For this exercise I calculated the band gaps of 18 crystals of space group Cm with HSE06, running VASP, and collected the results in the table below. I took crystal structures that had already been relaxed with PBE. The mean atomic mass column is taken from the formula, not from the calculations.

\begin{tabular}{lrr}
\hline
crystal & band gap (eV) & mean atomic mass (u) \\
\hline
Ge7SnPb4 & 0.0 & 121 \\
GeSnSb2Te5 & 0.0 & 119 \\
Ge2Sn2Te3Se & 0.3 & 106 \\
AlGaInSb2As & 0.8 & 88 \\
TaNbP2 & 0.0 & 84 \\
Ge3TeSeS & 0.9 & 76 \\
Al3Ga2Sb3As2 & 1.1 & 74 \\
ZrTiPb2O6 & 3.9 & 65 \\
AlGaInP3 & 2.3 & 51 \\
YAlIn2N4 & 1.7 & 50 \\
Zn2SnO3 & 1.5 & 50 \\
ScAlIn2N4 & 2.2 & 45 \\
AlGaIn2O6 & 3.2 & 42 \\
YScAlInN4 & 2.8 & 41 \\
In2SiGeO7 & 4.0 & 40 \\
ScAl2GaIn2N6 & 2.8 & 40 \\
Si4SnC5 & 1.8 & 29 \\
YAl3N4 & 3.6 & 28 \\
\hline
\end{tabular}

As a rule, where the band gap is larger, the mean atomic mass is lower. Not every pair fits. The mean atomic mass of ZrTiPb2O6 is higher than that of Si4SnC5 (65 u against 29 u), although the band gap of ZrTiPb2O6 is larger (3.9 eV against 1.8 eV).

These results do not show that every crystal here can be made, and a few exist only on paper.